Point defects in crystals that contain nitrogen: outward shift of the neighbours and maximum shift of a host atom

Below you will find 11 point defects in crystals that contain nitrogen, each with its outward shift of the neighbours and maximum shift of a host atom. These numbers were calculated, not measured: the method is GFN1-xTB, and the program is tblite.

\begin{tabular}{lrrrr}
\hline
crystal & crystal structure & defect & mean outward shift of neighbours (Å) & max. shift of a host atom (Å) \\
\hline
B5As2N3 & R3m & B-on-As antisite (site 2 of 2), cell of 40 atoms & -0.2 & 0.23 \\
TiN & rock salt & N vacancy, cell of 53 atoms & -0.1 & 0.08 \\
Ti4C3N & Pm-3m & Ti vacancy (next to 6 C), cell of 31 atoms & 0.0 & 0.04 \\
Ti5CN4 & R-3m & N vacancy (site 2 of 2), cell of 39 atoms & 0.0 & 0.05 \\
Ti2N & P4\_2/mnm & Ti vacancy, cell of 23 atoms & 0.0 & 0.17 \\
Ti5C2N3 & C2/m & N vacancy (site 2 of 2), cell of 29 atoms & 0.0 & 0.04 \\
B3PN2 & P3m1 & B vacancy (next to 4 N), cell of 23 atoms & 0.2 & 0.20 \\
Ga3NO3 & R-3m & N vacancy, cell of 27 atoms & -0.1 & 0.32 \\
Ti4CN3 & R-3m & C-on-N antisite (site 2 of 2), cell of 32 atoms & 0.0 & 0.04 \\
B2PN & P-4m2 & P-on-N antisite, cell of 32 atoms & 0.3 & 0.27 \\
HfTi3N4 & Pmmm & Hf vacancy, cell of 31 atoms & 0.0 & 0.12 \\
\hline
\end{tabular}

In this table, the maximum shift of a host atom and the outward shift of the neighbours are not related in any clear way. If you take only the 7 crystals that contain titanium, their maximum shift of a host atom averages 0.08 Å, compared with 0.26 Å for the rest.